Below, 12 films with (010) faces are listed together with their surface energy, mean nearest-neighbour distance, band gap and electron affinity. All values were computed in VASP with r2SCAN.

| crystal | crystal structure | film | surface energy (J/m²) | mean nearest-neighbour distance (Å) | band gap (eV) | electron affinity (eV) |
|---|---|---|---|---|---|---|
| Nb2O5(010) | Pmmn | 12.8 Å | 0.8 | 1.859 | 1.7 | 4.36 |
| AlAgO2(010) | Pna2_1 | 10.3 Å | 1.6 | 1.874 | 1.1 | 4.86 |
| Ta2O5(010) | Pmmn | 6.5 Å | 0.8 | 1.928 | 2.4 | 3.50 |
| ZrO2(010) | P2_1/c | 5.2 Å | 2.5 | 1.980 | 2.7 | 1.31 |
| Al2BAs3(010) | Imm2 | 22.8 Å | 1.1 | 2.225 | 0.9 | 3.94 |
| CuAgS(010) | Pnma | 4.0 Å | 0.3 | 2.236 | 2.6 | 2.85 |
| HfTiS4(010) | Cmmm | 8.4 Å | 0.2 | 2.359 | 0.7 | 5.89 |
| GaAlAs2(010) | Cm | 4.0 Å | 0.6 | 2.390 | 2.2 | 3.65 |
| ZrHfSe4(010) | P2_1/m | 4.0 Å | 0.3 | 2.533 | 1.9 | 4.39 |
| BiSI(010) | Pnma | 8.4 Å | 0.3 | 2.682 | 2.4 | 3.88 |
| Al2InSb3(010) | Imm2 | 20.0 Å | 0.6 | 2.692 | 0.8 | 4.10 |
| Pb5Se2S3(010) | Immm | 9.2 Å | 0.3 | 2.925 | 1.2 | 3.43 |

- With 2.7 eV, ZrO2(010) has the largest band gap of all entries, whereas the band gap of HfTiS4(010), 0.7 eV, is the smallest.
- A larger band gap is, for most entries, accompanied by a smaller electron affinity.
- One exception concerns ZrHfSe4(010) and Al2BAs3(010). The band gap is larger for ZrHfSe4(010) (1.9 eV) than for Al2BAs3(010) (0.9 eV), whereas the electron affinity is larger for ZrHfSe4(010) (4.39 eV) than for Al2BAs3(010) (3.94 eV).
- For the crystals that contain aluminium, 4 in number, the band gap averages 1.2 eV. The others average 1.9 eV.